Values of distance to the site's neighbours, change in volume per atom and maximum gap near the Fermi level for cadmium-doped crystals

Each row holds one of 6 cadmium-doped crystals. The columns give distance to the site's neighbours, change in volume per atom and maximum gap near the Fermi level. The values come from calculations with PBEsol in GPAW 26.7.0.

| crystal | crystal structure | defect | mean distance to neighbours (Å) | change in volume (%) | max. gap near the Fermi level (eV) |
|---|---|---|---|---|---|
| AlF3 | Cmcm | Cd-doped, cell of 24 atoms | 2.12 | 4.181 | 6.4 |
| Li2S | antifluorite | Cd-doped, cell of 48 atoms | 2.69 | 2.543 | 2.8 |
| ZnS | P6_3mc | Cd-doped, cell of 32 atoms | 2.47 | 1.609 | 2.0 |
| Al3Ga2InAs6 | Cm | Cd-doped, cell of 24 atoms | 2.59 | 1.228 | 0.6 |
| Ga3AlAs4 | P-43m | Cd-doped, cell of 32 atoms | 2.57 | 0.986 | 0.6 |
| GaAs | I-4m2 | Cd-doped, −3% biaxial strain in the (001) plane, cell of 32 atoms | 2.54 | 0.789 | 0.4 |

At 4.181 %, Cd-doped AlF3 has the largest change in volume per atom in the table. At the other end stands Cd-doped GaAs, with 0.789 %. In most pairs of crystals, the one with the larger change in volume per atom also has the larger maximum gap near the Fermi level.